The table lists the work function and density of states near the Fermi level of 15 films that contain molybdenum. All values were calculated with r2SCAN in VASP. Structural relaxation was done separately, using PBEsol.

```
crystal	crystal structure	film	work function (eV)	DOS within 0.2 eV of the Fermi level (states/eV per atom)
W2MoSi6(110)	I4/mmm	9.1 Å	4.29	0.41
WMo2(10-10)	CdI2 type	11.5 Å	4.04	0.63
AlMoB(001)	Cmcm	6.2 Å	4.44	0.66
WMo(001)	P2_1/m	15.4 Å	4.32	0.60
Mo2AsP(100)	Pmn2_1	4.9 Å	4.58	0.45
WMo6(11-20)	R-3	11.7 Å	4.22	0.65
Al4RuMo(010)	Cmmm	8.5 Å	3.87	0.25
Ta2WMo(010)	Immm	9.2 Å	4.81	0.69
RuMoGe2(100)	P2_1	14.7 Å	4.59	0.67
MoB(001)	Cmcm	7.7 Å	4.21	0.62
MoP(11-20)	P6_3/mmc	6.4 Å	4.57	0.81
NbMo2(010)	Fmmm	6.8 Å	4.70	0.96
Al12Mo(001)	Im-3	7.5 Å	4.14	0.37
TiMoN2(11-20)	P-6m2	5.2 Å	3.14	0.64
AlMo3(010)	Immm	8.8 Å	4.81	0.78
```

In this table, work function and density of states near the Fermi level mostly rise together. A few crystals may depart from this. An example against the trend is W2MoSi6(110). Its work function of 4.29 eV exceeds the 3.14 eV of TiMoN2(11-20). Its density of states near the Fermi level of 0.41 states/eV per atom is nonetheless lower than that of TiMoN2(11-20), which is 0.64 states/eV per atom.